## Computed effective hole mass and minimum direct gap for a set of crystals of space group R-3 that contain oxygen

The table below lists the effective hole mass and minimum direct gap of 9 crystals of space group R-3 that contain oxygen, as calculated with PBE in FLEUR MaX-R8.1. The crystal structures used here had previously been relaxed with PBEsol. The column of mean atomic mass is given for reference and follows from the formula alone.

```
crystal	mean atomic mass (u)	hole mass (mₑ)	minimum direct gap (eV)
Li2SbPO6	26.26	2.165	2.4
MgSnO3	38.20	1.850	3.0
SiSn3O8	42.68	2.328	1.4
ScAlBi2O6	58.59	1.344	2.7
La4Hf3O12	67.53	1.114	4.3
Li2NbBiO6	41.18	2.002	1.8
MgGeO3	28.99	2.076	4.1
Li2VSbO6	28.26	1.892	2.0
LiBiO3	52.78	3.227	1.5
```

In general, the minimum direct gap is smaller where the effective hole mass is larger. Compare Li2SbPO6 and Li2NbBiO6: the effective hole mass is larger for Li2SbPO6 (2.165 mₑ against 2.002 mₑ), whereas the minimum direct gap of Li2SbPO6 is larger (2.4 eV against 1.8 eV). This does not follow the tendency. The effective hole masses range from 1.114 mₑ for La4Hf3O12 to 3.227 mₑ for LiBiO3. Separating the 4 crystals that contain lithium from the others gives mean effective hole masses of 2.321 mₑ and 1.742 mₑ, respectively.